Below are maximum atomic spin moment and density of states near the Fermi level of 10 manganese-doped crystals, calculated with r2SCAN+rVV10 using the unnamed code. Relaxation was done separately, with r2SCAN.

```
crystal      crystal structure                      defect  max. spin moment of an atom (μB)  DOS within 0.4 eV of the Fermi level (states/eV per atom)
Co3Mo                 P6_3/mmc  Mn-doped, cell of 24 atoms                              3.45                                                       0.89
NiPt3               Cu3Au type  Mn-doped, cell of 32 atoms                              3.97                                                       1.11
LaRu4P12                  Im-3  Mn-doped, cell of 34 atoms                              2.39                                                       0.14
Ba4LaRu3O12               C2/m  Mn-doped, cell of 40 atoms                              2.52                                                       0.24
Cu3Sn                 P6_3/mmc  Mn-doped, cell of 24 atoms                              3.92                                                       0.28
FeGe2                   I4/mcm  Mn-doped, cell of 24 atoms                              2.49                                                       0.40
VWN2                      Imm2  Mn-doped, cell of 32 atoms                              3.50                                                       0.40
ThWB4                     Cmmm  Mn-doped, cell of 24 atoms                              3.14                                                       0.26
V2O3                      R-3c  Mn-doped, cell of 40 atoms                              4.04                                                       0.45
VRu                  CsCl type  Mn-doped, cell of 32 atoms                              3.88                                                       0.95
```

Mn-doped V2O3 tops the table in maximum atomic spin moment with 4.04 μB, while Mn-doped LaRu4P12 sits at the bottom with 2.39 μB. A higher density of states near the Fermi level usually goes with a larger maximum atomic spin moment. An exception: Mn-doped Co3Mo has a higher density of states near the Fermi level than Mn-doped Cu3Sn (0.89 states/eV per atom, 0.28 states/eV per atom), and still its maximum atomic spin moment is smaller (3.45 μB, 3.92 μB). The 3 crystals that contain vanadium have a mean maximum atomic spin moment of 3.81 μB, the others 3.13 μB.